Crystals that contain phosphorus: band gap and effective hole mass

For 10 crystals that contain phosphorus we have calculated the band gap and effective hole mass with WC, using GPAW 26.7.0, and the results are collected in the following table. All crystal structures were first relaxed with a different method, namely PBE, and then used in these calculations. The mean atomic mass needs no calculation of this kind, since the formula determines it.

```
crystal	structure	band gap (eV)	hole mass (mₑ)	mean atomic mass (u)
Al2Ga3InP6	Pm	1.434	0.392	47
Al3InP4	Cm	1.571	0.368	40
Al8SbP7	Cm	0.477	0.321	35
Al5Sb2AsP2	P1	1.141	0.280	52
AlInP2	R3m	1.278	0.231	51
Al4SbAs2P	Cm	0.850	0.230	51
Ga5AsP4	Cm	1.180	0.163	55
AlGaIn6P8	P1	0.652	0.162	65
AlGaSbP	I2_12_12_1	0.348	0.135	62
Ga2InAsP2	I-4m2	0.452	0.089	65
```

- Crystals with a larger effective hole mass tend to have a larger band gap as well, though the rule is not without exceptions.
- Compare Al8SbP7 with Ga5AsP4. The effective hole mass is 0.321 mₑ for Al8SbP7 and 0.163 mₑ for Ga5AsP4, so that of Al8SbP7 is larger. Even so, the band gap of Al8SbP7, 0.477 eV, is smaller than that of Ga5AsP4, 1.180 eV.
- The largest band gap in the table belongs to Al3InP4 (1.571 eV), the smallest to AlGaSbP (0.348 eV).